The values of net spin moments per atom shown here for 6 crystals of space group Imm2 come from PBE calculations carried out in VASP 6.6.1. The mean atomic mass depends only on the formula, so it is not an outcome of the calculations.

```
crystal      mean atomic mass (u)  net moment per atom (μB)
BaMgMnO3                     44.1                     0.000
MnCr11P6                     45.2                     0.247
Ta4Al7Co                     81.0                     0.054
Ca3Co3Sn2Pb                  82.4                     0.066
CaMnPb                      100.7                     0.000
Ta6Mn3Cr3C2                 102.2                     0.198
```

Set against each other, the mean atomic mass and the net spin moment per atom of these crystals show no clear connection. CaMnPb and Ta6Mn3Cr3C2 have almost the same mean atomic mass (100.7 u and 102.2 u), but their net spin moment per atom differs clearly: 0.000 μB against 0.198 μB.